### Band gaps of crystals of three elements

Calculations with HSEsol in VASP yielded the band gaps of 8 crystals of three elements, which are listed below. These calculations were performed on structures relaxed earlier with PBE. Only the mean atomic mass is taken directly from the formula rather than from the calculations.

```
crystal,mean atomic mass (u),band gap (eV)
Na2TiF6 (P-3m1),23.09,6.77
LuYO3 (P3m1),62.37,5.46
Si3SnO8 (C2/m),27.58,4.90
Cs2NiF6 (Fm-3m),48.72,4.23
B2SbAs (P3m1),54.58,1.19
GaIn3N4 (P-43m),58.78,0.78
InCuSe2 (I-42d),84.08,0.54
HgSnSe2 (R-3m),119.31,0.00
```

Among the crystals considered, Na2TiF6 has the largest band gap (6.77 eV) and HgSnSe2 the smallest (0.00 eV). Crystals with a larger band gap tend to have a lower mean atomic mass. An exception is LuYO3: its band gap (5.46 eV) is larger than that of Cs2NiF6 (4.23 eV), yet its mean atomic mass (62.37 u) is higher than that of Cs2NiF6 (48.72 u).